Crystals that contain platinum and their density of states near the Fermi level and formation energy

Below are density of states near the Fermi level and formation energy of 9 crystals that contain platinum, calculated with PBEsol using VASP. The column of mean atomic mass is taken from the formulas alone.

| crystal | structure | DOS within 0.2 eV of the Fermi level (states/eV per atom) | formation energy (eV/atom) | mean atomic mass (u) |
|---|---|---|---|---|
| PtAs2O6 | P-31m | 0.36 | -0.901 | 49 |
| PtRhSi | half-Heusler | 0.32 | -0.827 | 109 |
| YGa3Pt | I-4m2 | 0.43 | -0.735 | 99 |
| NiPd2PtSi2 | P3m1 | 0.35 | -0.592 | 87 |
| Cu2PdPtO4 | P2/m | 0.75 | -0.518 | 62 |
| NbPt | R-3m | 0.77 | -0.365 | 144 |
| PtAs2 | C2/m | 0.35 | -0.166 | 115 |
| Pd2Pt3 | R-3m | 1.80 | -0.031 | 160 |
| Co5Ni2Pt3 | P4/mmm | 1.31 | 0.001 | 100 |

On the whole, density of states near the Fermi level follows formation energy: where the formation energy is higher, the density of states near the Fermi level tends to be higher. Compare PtAs2 with YGa3Pt. PtAs2 has the higher formation energy, -0.166 eV/atom against -0.735 eV/atom, and still its density of states near the Fermi level of 0.35 states/eV per atom is lower than the 0.43 states/eV per atom of YGa3Pt. At the top of the range in formation energy stands Co5Ni2Pt3 with 0.001 eV/atom. At the bottom stands PtAs2O6 with -0.901 eV/atom.